## Median optical transition energy and maximum zone-centre phonon frequency without LO shift of crystals that contain barium

Values of median optical transition energy and maximum zone-centre phonon frequency without LO shift for 7 crystals that contain barium follow. They were calculated with PBEsol in VASP.

| crystal | structure | median optical transition energy (eV) | max. phonon at Γ, no LO shift (cm⁻¹) |
|---|---|---|---|
| BaO | NiAs type | 7.326 | 426.89 |
| BaHfN2O8 | P-3m1 | 9.175 | 1093.22 |
| Ba3CdO4 | Amm2 | 6.169 | 398.53 |
| Ba2HfTiO6 | P4/mmm | 7.232 | 759.72 |
| BaHfP2O8 | P-3m1 | 10.661 | 1177.09 |
| Ba2HfTiO6 | Fm-3m | 7.328 | 789.18 |
| BaHfSb2O8 | P-3m1 | 7.593 | 926.26 |

On the whole, the median optical transition energy is higher where the maximum zone-centre phonon frequency without LO shift is higher. Compared with BaO, Ba2HfTiO6 (P4/mmm) has the higher maximum zone-centre phonon frequency without LO shift (759.72 cm⁻¹ against 426.89 cm⁻¹), yet its median optical transition energy of 7.232 eV is lower than the 7.326 eV of BaO. The median optical transition energy is highest for BaHfP2O8 (10.661 eV) and lowest for Ba3CdO4 (6.169 eV).